The formation energy, Young's modulus, transverse speed of sound and Poisson's ratio of 9 crystals that contain aluminium were computed in SIESTA at the LDA level and are listed here.

| crystal | structure | formation energy (eV/atom) | Young's modulus (GPa) | transverse speed of sound (km/s) | Poisson's ratio |
|---|---|---|---|---|---|
| Al2GaSb2As | P3m1 | -0.2176 | 86.51 | 2.724 | 0.263 |
| Al4As3P | P-43m | -0.5266 | 108.93 | 3.532 | 0.268 |
| AlN | wurtzite | -1.9209 | 312.15 | 6.082 | 0.250 |
| AlRh | CsCl type | -1.1167 | 273.11 | 3.553 | 0.294 |
| Al2Cu2TeS3 | C2 | -0.7707 | 87.18 | 2.764 | 0.332 |
| Sc2AlN3 | P-3m1 | -2.2760 | 413.96 | 6.236 | 0.210 |
| Al2Co | P4/mmm | -0.4829 | 212.83 | 4.396 | 0.248 |
| Al2Ir | antifluorite | -0.6901 | 119.97 | 2.292 | 0.368 |
| AlAgTe2 | I-42d | -0.2383 | 49.85 | 1.817 | 0.357 |

In most pairs, the crystal with the higher Young's modulus has the lower formation energy. Compare Al2Co with Al2Cu2TeS3: the Young's modulus is 212.83 GPa against 87.18 GPa, while the formation energy is -0.4829 eV/atom against -0.7707 eV/atom, so Al2Co has the higher formation energy despite the higher Young's modulus. Of all entries, Al2GaSb2As reaches the highest formation energy (-0.2176 eV/atom) and Sc2AlN3 the lowest (-2.2760 eV/atom).